## Calculated densities of crystals that contain carbon

Below are the densities of 11 crystals that contain carbon. They were calculated with optB86b-vdW. The program was VASP 6.6.1. The column for mean atomic mass needs no calculation. It is taken from the chemical formula.

```
crystal            mean atomic mass (u)  density (g/cm³)
Hf2GaC (R-3m)                       110           11.349
HfNbC2 (P4/mmm)                      74           10.366
Ti3Al2W3C4 (P3m1)                    66            9.049
Nb2C (CdI2 type)                     66            7.745
VMoC (P3m1)                          53            7.584
Nb3CN2 (Amm2)                        53            7.425
HfSiC2 (P6_3mc)                      58            7.290
ZrTiC2 (R-3m)                        41            5.874
Zr2Ge2SnC (P3m1)                     76            5.871
Ti2GaC (R-3m)                        44            5.446
Si2GeC (R3m)                         35            3.854
```

The table shows a tendency. The density mostly grows with the mean atomic mass. Zr2Ge2SnC and VMoC form an exception. Zr2Ge2SnC has the higher mean atomic mass of the two, with 76 u against 53 u. Its density, however, is lower, with 5.871 g/cm³ against 7.584 g/cm³. For Zr2Ge2SnC, the volume per atom is 21.609 Å³. For VMoC, it is 11.597 Å³. This gap in volume makes Zr2Ge2SnC less dense, even with its heavier atoms. Density is simply mean atomic mass over volume per atom. Hf2GaC has the highest density in the table, at 11.349 g/cm³. Si2GeC has the lowest, at 3.854 g/cm³. 3 crystals in the table contain hafnium. Their mean density is 9.668 g/cm³. The mean for the other crystals is 6.606 g/cm³.